Crystals of space group I-42m: effective hole mass and formation energy

This table contains effective hole mass and formation energy of 8 crystals of space group I-42m. The values come from LDA calculations run in GPAW 26.7.0.

\begin{tabular}{lrr}
\hline
crystal & hole mass (mₑ) & formation energy (eV/atom) \\
\hline
KLaZr2O6 & 1.25 & -3.57 \\
MgCu2SiS4 & 0.59 & -0.84 \\
Zn2GaAgS4 & 0.53 & -0.74 \\
ZnCu2SiS4 & 0.47 & -0.68 \\
Mg2AlCuTe4 & 0.44 & -0.55 \\
Al4AsP3 & 0.32 & -0.57 \\
Ga3InP4 & 0.20 & -0.34 \\
ZnCu2SiSe4 & 0.18 & -0.38 \\
\hline
\end{tabular}

Formation energy and effective hole mass tend to move in opposite directions here. Crystals with a higher formation energy mostly show a smaller effective hole mass. Mg2AlCuTe4 and Al4AsP3 do not follow this tendency. Mg2AlCuTe4 has the higher formation energy (-0.55 eV/atom against -0.57 eV/atom), but its effective hole mass is larger (0.44 mₑ against 0.32 mₑ).